**The defect formation energy, maximum shift of a host atom and outward shift of the neighbours of point defects in crystals that contain cadmium**

Calculations with SevenNet-l3i5 in SevenNet give the defect formation energy, maximum shift of a host atom and outward shift of the neighbours of the 8 point defects in crystals that contain cadmium collected in the table.

| crystal | crystal structure | defect | defect formation energy (eV) | max. shift of a host atom (Å) | mean outward shift of neighbours (Å) |
|---|---|---|---|---|---|
| ZnCdO2 | Pmm2 | Cd vacancy, +1% biaxial strain in the (100) plane, cell of 31 atoms | 3.98 | 0.2 | 0.16 |
| ZnCd6Se3S4 | R3m | Cd vacancy (site 4 of 6), cell of 41 atoms | 3.31 | 0.2 | -0.08 |
| Zn2BeCdS4 | P3m1 | Cd vacancy, cell of 31 atoms | 2.89 | 0.3 | -0.24 |
| CdSe | wurtzite | Cd vacancy, cell of 35 atoms | 2.65 | 0.2 | -0.20 |
| BeCd3Se2S2 | P3m1 | Cd vacancy (next to 4 Se), cell of 31 atoms | 2.42 | 0.3 | -0.24 |
| Mg3Zn2CdO6 | P3m1 | Zn-on-Mg antisite (site 2 of 3), cell of 36 atoms | 2.39 | 0.0 | 0.01 |
| Cd2HgSeS2 | P3m1 | Hg-on-Cd antisite (next to 3 S and 1 Se), cell of 24 atoms | 0.97 | 0.0 | 0.02 |
| AlInCdO4 | R3m | Al-on-In antisite, cell of 28 atoms | -2.58 | 0.2 | -0.19 |

Averaged over the 3 crystals that contain oxygen, the outward shift of the neighbours is -0.01 Å. Over the remaining crystals it is -0.15 Å. There is a tendency for outward shift of the neighbours and maximum shift of a host atom to run in opposite directions: a larger outward shift of the neighbours generally comes with a smaller maximum shift of a host atom. The tendency has exceptions. One is the Cd vacancy in ZnCdO2, which has a larger outward shift of the neighbours than the Zn-on-Mg antisite in Mg3Zn2CdO6 (0.16 Å against 0.01 Å) but a maximum shift of a host atom of 0.2 Å, larger than the 0.0 Å of the Zn-on-Mg antisite in Mg3Zn2CdO6. The defects are neutral, and their energies refer to atoms exchanged with the pure elements.